**Films that contain fluorine and their net spin moment per atom, electron affinity and ionisation energy**

What we had here were 10 films that contain fluorine, and for each of them we calculated the net spin moment per atom, electron affinity and ionisation energy with PBEsol, using VASP.

| crystal | crystal structure | film | net moment per atom (μB) | electron affinity (eV) | ionisation energy (eV) |
|---|---|---|---|---|---|
| Li2CrF6(100) | P4_2/mnm | 4.6 Å | 0.222 | 7.545 | 7.60 |
| LiCu2F5(001) | Cmcm | 4.9 Å | 0.249 | 7.259 | 7.47 |
| CoF2(100) | rutile | 6.9 Å | 1.000 | 5.657 | 5.86 |
| CdCoF4(010) | Cmmm | 6.9 Å | 0.500 | 5.437 | 5.51 |
| BaNiF4(010) | Cmc2_1 | 7.2 Å | 0.333 | 5.195 | 5.89 |
| Cs2NaFeF6(110) | Fm-3m | 6.1 Å | 0.500 | 4.319 | 5.73 |
| Li2MnO2F(010) | Cc | 8.7 Å | 0.667 | 3.896 | 3.98 |
| AmRbO2F2(11-20) | R-3m | 6.3 Å | 0.667 | 3.544 | 3.61 |
| EuF2(111) | fluorite | 6.6 Å | 2.331 | 1.814 | 1.84 |
| K2MnF4(001) | I4/mmm | 6.6 Å | 0.714 | 1.099 | 2.02 |

When we lined up net spin moment per atom against ionisation energy, the crystals with a larger net spin moment per atom mostly had a lower ionisation energy, though not in every case. One exception was CoF2(100) against Li2MnO2F(010). CoF2(100) had the larger net spin moment per atom (1.000 μB against 0.667 μB), yet its ionisation energy was higher, 5.86 eV against 3.98 eV. EuF2(111) stood out with the largest net spin moment per atom of the set, 2.331 μB, and Li2CrF6(100) with the smallest net spin moment per atom, 0.222 μB.